The table below lists the minimum direct gap and ionisation energy of 7 films that contain cadmium, calculated with PBE+D4 in CP2K 2026.2. Before these calculations, all structures were relaxed with PBE.

| crystal | crystal structure | film | minimum direct gap (eV) | ionisation energy (eV) |
|---|---|---|---|---|
| Cd3Br4F2(100) | I4/mmm | 8.1 Å | 2.4 | 7.330 |
| HgCdSe2(11-20) | P3m1 | 8.8 Å | 1.2 | 5.597 |
| Cd5Te2S3(100) | I-4m2 | 6.6 Å | 1.1 | 5.135 |
| ZnCdO2(11-20) | P3m1 | 5.2 Å | 1.2 | 5.820 |
| BaCd2Sb2(11-20) | P-3m1 | 7.3 Å | 0.5 | 3.756 |
| ZnCdHg2S4(010) | Cm | 6.2 Å | 1.4 | 5.824 |
| CdAs(001) | Pbca | 8.2 Å | 0.7 | 4.453 |

Among these crystals, Cd3Br4F2(100) has the highest ionisation energy, at 7.330 eV, and BaCd2Sb2(11-20) the lowest, at 3.756 eV. Crystals with a higher ionisation energy tend to have a larger minimum direct gap as well.